The band gap, mean nearest-neighbour distance and density in this table were calculated for 7 crystals of space group F-43m that contain nitrogen with PBEsol. The calculations were run in VASP. The mean atomic mass follows from the formula, so it is not a calculated result.

```
crystal,band gap (eV),mean nearest-neighbour distance (Å),density (g/cm³),mean atomic mass (u)
SiGe5N8,1.91,1.88,6.17,35.95
Al2AsN,0.00,2.08,3.64,35.72
Si5PbN8,2.27,1.87,5.84,32.83
Co5N8,0.00,1.81,5.53,31.29
GaAlN2,2.70,1.91,4.74,31.18
Si5SnN8,3.31,1.86,4.85,26.51
Si5GeN8,3.41,1.83,4.51,23.22
```

The series Si5GeN8 3.41 eV, Si5SnN8 3.31 eV, Si5PbN8 2.27 eV replaces one element by the next heavier one in its group, and the band gap decreases each time. Where the band gap is larger, the mean atomic mass is mostly lower. For SiGe5N8 (band gap 1.91 eV, mean atomic mass 35.95 u) and Co5N8 (band gap 0.00 eV, mean atomic mass 31.29 u), the tendency fails: the larger band gap belongs to SiGe5N8, yet its mean atomic mass is higher. For the 4 crystals in the table that contain silicon, the mean band gap comes to 2.73 eV. The remaining crystals have a mean of 0.90 eV.